Below are 6 crystals of space group R3m. For each, the Fermi velocity and density of states at the Fermi level were calculated with PBE, using GPAW 26.7.0.

| crystal | mean Fermi velocity (×10⁵ m/s) | DOS at the Fermi level (states/eV per atom) |
|---|---|---|
| ZnSiSbP | 4.46 | 0.54 |
| Ge3C | 4.39 | 0.14 |
| Sn3C | 9.26 | 0.41 |
| InBSbAs | 8.66 | 0.37 |
| ZnSiBiP | 5.04 | 0.66 |
| AlInSbAs | 7.66 | 0.03 |

Of all entries, ZnSiBiP has the highest density of states at the Fermi level (0.66 states/eV per atom). At the other end stands AlInSbAs, with 0.03 states/eV per atom. Knowing the density of states at the Fermi level of a crystal in this table does not tell us much about its Fermi velocity. Whether all of these crystals can be made is not shown by such calculations. Some of them are purely theoretical.